Each row below is one of 8 crystals that contain silicon, with its density, density of states near the Fermi level and volume per atom as calculated by tblite using GFN1-xTB.

```
crystal           density (g/cm³)  DOS within 0.2 eV of the Fermi level (states/eV per atom)  volume per atom (Å³)
SiC (Cm)                      3.0                                                      0.201                11.218
Si5Ge4Sn (R3m)                3.8                                                      0.075                23.732
Si2Ge5C3 (R3m)                4.6                                                      0.124                16.450
SiSnC8 (Cm)                   5.1                                                      0.119                 7.885
Si4Ge2PbC3 (R3m)              5.2                                                      0.155                16.055
Si3Ge2PbC2 (R3m)              5.5                                                      0.205                17.354
TaSi4Ge3C2 (R3m)              5.7                                                      0.404                15.660
TaSi3Ge2C2 (Cm)               6.4                                                      0.224                14.107
```

- The highest density in this set belongs to TaSi3Ge2C2 (6.4 g/cm³). The lowest belongs to SiC (3.0 g/cm³).
- On the whole, density of states near the Fermi level and density rise together here: a higher density of states near the Fermi level usually comes with a higher density.
- The trend does not hold for SiC and SiSnC8. SiC has a higher density of states near the Fermi level than SiSnC8 (0.201 states/eV per atom and 0.119 states/eV per atom). Its density of 3.0 g/cm³ is still lower than the 5.1 g/cm³ of SiSnC8.

Whether every crystal here can be made is beyond what these calculations show. Some exist only as computed structures.